Below, 15 point defects in crystals that contain bismuth are listed together with their distance to the site's neighbours and change in volume per atom. All values were obtained from calculations with PBE+D3(BJ) in GPAW.

```
crystal      crystal structure                                             defect  mean distance to neighbours (Å)  change in volume (%)
BiTe                     P-3m1                                           5.56% Se                             3.20                −1.042
Bi3TeSe2                 P-3m1                                              25% P                             2.76                −3.333
BiSb3Te6                   R3m                         As-doped, cell of 30 atoms                             2.77                −1.928
Bi2Te2Se                  P2/m                                              25% I                             3.37                 2.568
BiSb3Te5Se                 R3m                          P-doped, cell of 30 atoms                             2.64                −2.329
In2BiSbTe6                  Cm                         Pb-doped, cell of 30 atoms                             3.14                 0.412
BiTeCl                  P6_3mc                         Se-doped, cell of 24 atoms                             2.95                −0.731
BiF5                      I4/m                         Ir-doped, cell of 24 atoms                             1.90                −1.635
BiSb3Te4Se2                 Cm                         Pb-doped, cell of 30 atoms                             3.15                 0.222
BiSBr                     Pnma                                             25% Te                             3.16                 0.621
YBiTe3                     R3m  8.33% I, +0.8% biaxial strain in the (0001) plane                             3.36                 0.684
BiSbTe3                   R-3m                         As-doped, cell of 30 atoms                             2.78                −1.963
Bi2TeSe                   P3m1                                           16.7% Sn                             3.14                −1.453
PbBi2Sb2Te7               P3m1                         Ge-doped, cell of 36 atoms                             3.06                −0.788
In2BiF                  P4/nmm                                           12.5% Se                             2.90                −1.050
```

A general tendency is observed for the change in volume per atom and the distance to the site's neighbours to rise together. An exception is formed by Pb-doped In2BiSbTe6 and BiTe with 5.56% Se: Pb-doped In2BiSbTe6 has the larger change in volume per atom (0.412 % against −1.042 %), yet its distance to the site's neighbours is smaller (3.14 Å against 3.20 Å). With 3.37 Å, the distance to the site's neighbours of Bi2Te2Se with 25% I is the largest in the table. That of Ir-doped BiF5, 1.90 Å, is the smallest. A mean distance to the site's neighbours of 3.03 Å is found for the 12 crystals that contain tellurium. The others average 2.65 Å.